## Calculated density of states near the Fermi level and work function of films with (110) faces

Here are the density of states near the Fermi level and work function of 11 films with (110) faces, as obtained from r2SCAN calculations with the unnamed plane-wave code.

```
crystal	crystal structure	film	DOS within 0.2 eV of the Fermi level (states/eV per atom)	work function (eV)
Ru2Mo(110)	C2/m	7.8 Å	0.93	4.1
TiAlCu2(110)	Heusler	8.4 Å	0.59	4.6
In(110)	bcc	13.2 Å	0.53	3.9
Li(110)	bcc	12.1 Å	0.47	3.2
InSn(110)	P4/mmm	11.7 Å	0.46	4.2
Lu2Ti3H10(110)	–	8 Å, Lu at the surface	0.38	2.8
RuOsB4(110)	Pmm2	4.9 Å	0.38	5.4
ZrN(110)	rock salt	14.5 Å	0.37	2.8
FeSi(110)	CsCl type	9.7 Å	0.36	5.0
Au(110)	fcc	11.4 Å	0.32	5.0
TaC(110)	zinc blende	8.5 Å	0.25	4.1
```

I could not find a consistent link between the work function and the density of states near the Fermi level in these data. Of all entries, Ru2Mo(110) has the highest density of states near the Fermi level (0.93 states/eV per atom), while the density of states near the Fermi level of TaC(110) is lowest (0.25 states/eV per atom).